### Change in volume per atom, distance to the site's neighbours and maximum gap near the Fermi level across cadmium-doped crystals, computed values

The table below lists the change in volume per atom, distance to the site's neighbours and maximum gap near the Fermi level of 9 cadmium-doped crystals, all calculated with r2SCAN in the unnamed plane-wave code.

```
crystal,crystal structure,defect,change in volume (%),mean distance to neighbours (Å),max. gap near the Fermi level (eV)
BiVO4,I4_1/a,"Cd-doped, cell of 24 atoms",-3.1,2.43,2.4
GaIn3AsP3,Cm,"Cd-doped, cell of 32 atoms",-0.2,2.55,0.8
AlInP2,R3m,"Cd-doped, cell of 52 atoms",-0.2,2.52,1.6
ZnS,P6_3mc,"Cd-doped, cell of 48 atoms",1.1,2.49,2.6
MgZn3Te4,Pmm2,"Cd-doped, cell of 32 atoms",1.3,2.81,1.9
TiZnO3,R3c,"Cd-doped, cell of 40 atoms",1.5,2.29,3.3
CrFeO3,R-3,"Cd-doped, cell of 40 atoms",1.6,2.12,0.8
HfO2,P2_1/c,"Cd-doped, cell of 24 atoms",1.7,2.28,4.3
ZnO,zinc blende,"Cd-doped, cell of 32 atoms",2.0,2.17,1.0
```

If you compare two crystals from the table, the one with the larger change in volume per atom usually has the smaller distance to the site's neighbours. Compare Cd-doped MgZn3Te4 with Cd-doped BiVO4. Although Cd-doped MgZn3Te4 has a larger change in volume per atom (1.3 % versus -3.1 %), its distance to the site's neighbours is larger (2.81 Å versus 2.43 Å). The mean change in volume per atom is 1.5 % among the 4 crystals that contain zinc and 0.0 % among the rest. Cd-doped ZnO has the largest change in volume per atom in the table, at 2.0 %, and Cd-doped BiVO4 has the smallest change in volume per atom, at -3.1 %.